## Computed distance to the site's neighbours and change in volume per atom of selected point defects in crystals that contain phosphorus

The distance to the site's neighbours and change in volume per atom of 11 point defects in crystals that contain phosphorus were computed with UPET, using PET-MAD-S 1.6, and are shown in the following table.

```
crystal,crystal structure,defect,mean distance to neighbours (Å),change in volume (%)
MgGeP2,I-42d,"Si-doped, cell of 40 atoms",2.26,-0.57
B2PN,P3m1,"Si-doped, cell of 36 atoms",1.93,-0.16
InCuPI,I2_12_12_1,12.5% Pd,2.31,0.18
MoP,P6_3/mmc,25% S,2.48,0.29
InPd5P,P4/mmm,16.7% As,2.48,0.69
Al2AsP,R3m,"25% Ge, −1.2% biaxial strain in the (0001) plane",2.40,0.79
AlIn2P3,P3m1,"As-doped, cell of 24 atoms",2.59,0.87
Nb2AsP,Cm,16.7% Hf,2.64,1.71
AlGa3PN3,P3m1,"Cd-doped, cell of 32 atoms",2.20,2.23
Al2In3P5,R3m,"Sb-doped, cell of 30 atoms",2.68,2.25
Zn2PBr,P3m1,"Te-doped, cell of 36 atoms",2.60,2.46
```

Of the crystals in the table, Sb-doped Al2In3P5 has the largest distance to the site's neighbours (2.68 Å) and Si-doped B2PN the smallest (1.93 Å). In most cases, the crystals with a larger distance to the site's neighbours are also those with a larger change in volume per atom. Compare MoP with 25% S with Cd-doped AlGa3PN3. The distance to the site's neighbours of MoP with 25% S is larger (2.48 Å against 2.20 Å), while its change in volume per atom is smaller (0.29 % against 2.23 %), contrary to the tendency. Although As-doped AlIn2P3 and Te-doped Zn2PBr agree closely in distance to the site's neighbours (2.59 Å, 2.60 Å), they differ clearly in change in volume per atom (0.87 %, 2.46 %).